### Crystals that contain palladium, calculated net spin moments per atom

The table lists net spin moments per atom for 10 crystals that contain palladium, calculated with vdW-DF2 in SIESTA. All calculations used structures relaxed earlier with PBE. The mean atomic mass is not calculated but follows from the formula.

```
crystal,structure,mean atomic mass (u),net moment per atom (μB)
Co4Pd,Immm,68,1.42
NiPd,P-3m1,83,0.50
Co8Pd3Ir3,P3m1,98,1.18
CoPd,R-3m,83,1.07
Ni4Pd,Immm,68,0.57
CoPdRu2Si2,P-6m2,71,0.00
CoPd,P-3m1,83,1.05
Fe4Pd,I4/mmm,66,2.22
Mn2Ni6Pd3Pt,Pmm2,81,1.04
Co2Ni6Pd3Pt,Pmm2,82,0.75
```

At 2.22 μB, the net spin moment per atom of Fe4Pd is the largest net spin moment per atom in the table. At 0.00 μB, that of CoPdRu2Si2 is the smallest net spin moment per atom. The mean atomic mass does not follow the net spin moment per atom in any clear way here.